## Calculated band gaps of crystals of space group I-4 that contain oxygen

For 8 crystals of space group I-4 that contain oxygen, the band gaps were calculated with PBE using Quantum ESPRESSO, and the values are given below. Unlike the other columns, the mean atomic mass follows directly from the formula.

```
crystal     band gap (eV)  mean atomic mass (u)
MgSO4                5.57                  20.1
ZnSO4                4.54                  26.9
ScZrTiTaO8           2.78                  41.1
VBi2AsO8             2.45                  56.0
Hf2VAlO8             1.73                  46.9
BaRuSnPbO6           0.00                  66.0
BaSrRuSnO6           0.00                  54.1
LiNiAsO4             0.00                  29.2
```

Crystals with a higher mean atomic mass tend to have a smaller band gap. One exception is given by VBi2AsO8, whose mean atomic mass (56.0 u) is higher than that of LiNiAsO4 (29.2 u) while its band gap (2.45 eV) is larger than that of LiNiAsO4 (0.00 eV).

It is not shown by calculations of this kind whether all of these crystals can be made, and some of them exist only on paper.